**Distance to the site's neighbours, change in volume per atom and maximum gap near the Fermi level of point defects in crystals that contain boron**

For 7 point defects in crystals that contain boron, the distance to the site's neighbours, change in volume per atom and maximum gap near the Fermi level below were computed with GFN1-xTB using tblite.

```
crystal  crystal structure                                                               defect  mean distance to neighbours (Å)  change in volume (%)  max. gap near the Fermi level (eV)
BAs                  I-4m2                       25% C, −0.8% biaxial strain in the (001) plane                             2.07                  −1.5                               0.977
B2PN                    Cm                                            O-doped, cell of 32 atoms                             1.84                  −0.6                               1.334
BP                    Imm2  Ge-doped, −1.2% biaxial strain in the (110) plane, cell of 32 atoms                             2.04                   0.7                               1.526
B3AsP2                Pmm2                                           Be-doped, cell of 24 atoms                             2.07                   1.4                               1.663
B6AsP5                  Cm                                                               20% Si                             2.01                   2.6                               1.427
BN                wurtzite                                            O-doped, cell of 36 atoms                             1.74                   2.8                               6.140
B3PN2               Cmc2_1                                                             5.56% Si                             1.85                   3.4                               1.948
```

Of all entries, O-doped BN has the largest maximum gap near the Fermi level, at 6.140 eV, while BAs with 25% C has the smallest, at 0.977 eV. The maximum gap near the Fermi level mostly rises with the change in volume per atom: a larger change in volume per atom tends to come with a larger maximum gap near the Fermi level. B6AsP5 with 20% Si goes against this: its change in volume per atom is larger than that of Ge-doped BP (2.6 % against 0.7 %), yet its maximum gap near the Fermi level is smaller (1.427 eV against 1.526 eV).